Here we collect 8 point defects in crystals that contain aluminium and list their gap between filled and empty levels and defect formation energy. All values were calculated with PBE, using VASP 6.6.1.

```json
[
  {"crystal": "Al2Ga3InP6", "crystal structure": "P3m1", "defect": "P vacancy (site 3 of 6), cell of 35 atoms", "gap between filled and empty levels (eV)": 0.0, "defect formation energy (eV)": 3.34},
  {"crystal": "AlIn2As3", "crystal structure": "I-4m2", "defect": "As vacancy (next to 2 Al and 2 In), cell of 29 atoms", "gap between filled and empty levels (eV)": 0.0, "defect formation energy (eV)": 2.96},
  {"crystal": "Al2SeS", "crystal structure": "Pmn2_1", "defect": "Al vacancy (next to 1 Al and 3 S), cell of 31 atoms", "gap between filled and empty levels (eV)": 0.0, "defect formation energy (eV)": 2.88},
  {"crystal": "LuAlO3", "crystal structure": "Cm", "defect": "Lu vacancy (7-fold site), cell of 29 atoms", "gap between filled and empty levels (eV)": 0.0, "defect formation energy (eV)": 11.73},
  {"crystal": "AlFe2BiO6", "crystal structure": "R3", "defect": "Al vacancy, cell of 39 atoms", "gap between filled and empty levels (eV)": 0.3, "defect formation energy (eV)": 6.96},
  {"crystal": "Al3InSb2P2", "crystal structure": "Cm", "defect": "In-on-Al antisite (site 1 of 3), cell of 32 atoms", "gap between filled and empty levels (eV)": 0.8, "defect formation energy (eV)": 0.53},
  {"crystal": "Al2Ga3InN6", "crystal structure": "P3m1", "defect": "In-on-Ga antisite (site 2 of 3), cell of 36 atoms", "gap between filled and empty levels (eV)": 0.9, "defect formation energy (eV)": 1.43},
  {"crystal": "Al2GaP3", "crystal structure": "Cm", "defect": "Ga-on-Al antisite (site 3 of 4), cell of 24 atoms", "gap between filled and empty levels (eV)": 1.6, "defect formation energy (eV)": 0.43}
]
```

As a rule, the crystals with a higher defect formation energy have a smaller gap between filled and empty levels, though the rule is not strict. The Al vacancy in AlFe2BiO6 and the Al vacancy in Al2SeS run against this: the Al vacancy in AlFe2BiO6 has the higher defect formation energy (6.96 eV against 2.88 eV), yet its gap between filled and empty levels is larger (0.3 eV against 0.0 eV). If we split the table, the 3 crystals that contain gallium average 0.8 eV in gap between filled and empty levels, and the rest average 0.2 eV.

All defects here are neutral. Their energies refer to atoms exchanged with the pure elements.